# Results table: lattice thermal conductivity at 300 K, minimum optical phonon frequency and band gap of crystals of two elements

For 6 crystals of two elements, the lattice thermal conductivity at 300 K, minimum optical phonon frequency and band gap were calculated in the unnamed plane-wave code at the PBEsol level and are listed below.

```
crystal,lattice thermal conductivity at 300 K (W/(m K)),min. optical phonon at Γ (cm⁻¹),band gap (eV)
Ga2O3 (C2/m),16.19,106.05,2.2
InSb (wurtzite),10.82,28.17,0.0
ZrO2 (Pca2_1),9.05,123.78,3.9
HgS (R3m),1.60,20.19,0.0
AgP2 (P2_1/c),1.41,56.32,0.6
HgO (P3_221),1.09,35.61,1.4
```

Averaged over the 3 crystals that contain oxygen, the band gap is 2.5 eV, against 0.2 eV for the rest. Crystals with a larger band gap mostly have a higher minimum optical phonon frequency as well, though not in every case. Compare HgO with AgP2. The band gap of HgO is larger (1.4 eV against 0.6 eV), yet its minimum optical phonon frequency (35.61 cm⁻¹) is lower than that of AgP2 (56.32 cm⁻¹).